For 10 point defects in crystals that contain aluminium, the maximum shift of a host atom and outward shift of the neighbours were calculated with CHGNet 0.3.0+D3(BJ) in the chgnet package and collected in the table below.

| crystal | crystal structure | defect | max. shift of a host atom (Å) | mean outward shift of neighbours (Å) |
|---|---|---|---|---|
| AlInCdO4 | Imma | Cd-on-In antisite, cell of 28 atoms | 0.10 | 0.079 |
| AlCuMo2O8 | P2 | Al-on-Mo antisite (4-fold site), cell of 24 atoms | 0.16 | −0.003 |
| Al2Ga4P3N3 | P3m1 | Ga-on-P antisite (site 2 of 3), cell of 36 atoms | 0.20 | 0.084 |
| Sc3AlN4 | I4/mmm | Al vacancy, cell of 31 atoms | 0.21 | 0.190 |
| VAl3O6 | R3 | V vacancy, cell of 39 atoms | 0.26 | 0.101 |
| Al4InAs3P2 | R3m | P vacancy (next to 4 Al), cell of 29 atoms | 0.28 | −0.128 |
| AlN | wurtzite | N-on-Al antisite, cell of 36 atoms | 0.32 | −0.066 |
| Al2Ga3In3N8 | P3m1 | Ga vacancy (site 3 of 3), cell of 47 atoms | 0.33 | 0.238 |
| AlGa4P5 | Imm2 | Ga vacancy (site 2 of 2), cell of 29 atoms | 0.44 | −0.376 |
| Al2InN3 | P3m1 | N vacancy (site 2 of 6), cell of 35 atoms | 0.49 | 0.331 |

In these data, the maximum shift of a host atom did not follow the outward shift of the neighbours in any recognisable way. The maximum shift of a host atom ranged from 0.10 Å for the Cd-on-In antisite in AlInCdO4 to 0.49 Å for the N vacancy in Al2InN3. The 3 crystals that contain oxygen had a mean maximum shift of a host atom of 0.17 Å, the others a mean of 0.32 Å.